**Electron affinity, minimum direct gap and ionisation energy computed for films with (110) faces**

Listed below are 19 films with (110) faces together with their electron affinity, minimum direct gap and ionisation energy. All values were obtained from PBE calculations performed in VASP. Structural relaxation was carried out separately, with PBEsol, before the properties were computed.

| crystal | crystal structure | film | electron affinity (eV) | minimum direct gap (eV) | ionisation energy (eV) |
|---|---|---|---|---|---|
| C(110) | diamond | 15.1 Å, H-capped | 0.99 | 2.00 | 2.990 |
| SiGe(110) | zinc blende | 11.7 Å, H-capped | 3.49 | 0.97 | 4.459 |
| Mg2CdO3(110) | I4/mmm | 6.7 Å | 3.11 | 2.24 | 4.564 |
| HgTe(110) | zinc blende | 11.5 Å | 4.39 | 0.41 | 4.792 |
| InCuSe2(110) | I-42d | 8.2 Å | 4.31 | 0.70 | 5.009 |
| BAs(110) | zinc blende | 21.9 Å | 4.79 | 1.49 | 5.031 |
| InAs(110) | zinc blende | 4.3 Å | 3.52 | 1.56 | 5.053 |
| SiC(110) | zinc blende | 9.2 Å, H-capped | 3.09 | 2.02 | 5.105 |
| CdTe(110) | zinc blende | 4.6 Å | 3.31 | 2.00 | 5.312 |
| BP(110) | zinc blende | 11.2 Å | 5.31 | 1.12 | 5.532 |
| CdS(110) | zinc blende | 10.3 Å | 4.28 | 1.64 | 5.925 |
| AgGaS2(110) | I-42d | 4.0 Å | 3.79 | 2.72 | 6.293 |
| ZrO2(110) | I4_1/amd | 8.5 Å | 2.68 | 3.64 | 6.306 |
| TiO2(110) | – | 8 Å, O at the surface | 4.37 | 2.56 | 6.930 |
| BeO(110) | P4_2/mnm | 4.9 Å | 2.12 | 5.13 | 7.226 |
| Mg2As2O7(110) | C2/m | 5.1 Å | 4.24 | 3.42 | 7.650 |
| ZnF2(110) | rutile | 13.3 Å | 5.10 | 3.06 | 8.152 |
| SiO2(110) | C222_1 | 8.7 Å | 3.08 | 5.29 | 8.255 |
| SiGeO4(110) | C222_1 | 5.0 Å | 4.10 | 4.40 | 8.433 |

- Values of the ionisation energy lie between 2.990 eV, for C(110), and 8.433 eV, for SiGeO4(110).
- In general, a higher ionisation energy is accompanied by a larger minimum direct gap, with some exceptions.
- One case that departs from this is BP(110), whose ionisation energy of 5.532 eV exceeds the 4.564 eV of Mg2CdO3(110), while its minimum direct gap of 1.12 eV is smaller than the 2.24 eV of Mg2CdO3(110).